Calculated distance to the site's neighbours and change in volume per atom of point defects in crystals that contain arsenic

Calculated distance to the site's neighbours and change in volume per atom are given for 14 point defects in crystals that contain arsenic, using PBEsol as implemented in VASP.

| crystal | crystal structure | defect | mean distance to neighbours (Å) | change in volume (%) |
|---|---|---|---|---|
| SrAgAs | P6_3/mmc | 25% Cd | 2.63 | 2.21 |
| AlIn5As2P4 | P3m1 | Sn-doped, cell of 48 atoms | 2.72 | 0.85 |
| LiAsSe2 | C2/m | Sn-doped, cell of 32 atoms | 2.71 | 1.35 |
| LaAsTe | Pnma | 25% Se | 2.54 | 1.26 |
| AlIn2As3 | I-4m2 | Se-doped, cell of 30 atoms | 2.66 | 1.18 |
| CdGeAs2 | Aem2 | 25% Sb | 2.67 | 3.16 |
| Ga3In2As4P | R3m | Si-doped, cell of 30 atoms | 2.43 | 0.12 |
| In3AsP2 | I-4m2 | S-doped, cell of 30 atoms | 2.63 | 0.39 |
| In2SbAs | P3m1 | 12.5% Zn | 2.54 | -3.75 |
| Ga2SbAs | P-4m2 | P-doped, cell of 32 atoms | 2.41 | -0.70 |
| Al3GaSbAs2P | Pm | Mg-doped, cell of 32 atoms | 2.61 | 0.50 |
| Ga2In4As3P3 | P3m1 | O-doped, cell of 36 atoms | 2.25 | -2.01 |
| In4As3P | P-4m2 | Ga-doped, cell of 32 atoms | 2.45 | -1.38 |
| Cu2As | P4/nmm | 12.5% P | 2.49 | -1.11 |

- Across the set, change in volume per atom spans -3.75 % (In2SbAs with 12.5% Zn) to 3.16 % (CdGeAs2 with 25% Sb).
- The data show a tendency for change in volume per atom to be larger where distance to the site's neighbours is larger.
- Compared with SrAgAs with 25% Cd, Sn-doped AlIn5As2P4 has a larger distance to the site's neighbours (2.72 Å versus 2.63 Å) and yet a smaller change in volume per atom (0.85 % versus 2.21 %).
- Likewise, In2SbAs with 12.5% Zn shows a larger distance to the site's neighbours than P-doped Ga2SbAs (2.54 Å versus 2.41 Å), while its change in volume per atom (-3.75 %) is smaller than that of P-doped Ga2SbAs (-0.70 %).
- Crystals that contain antimony (3 in total) have a mean change in volume per atom of -1.32 %, against 0.55 % for the others.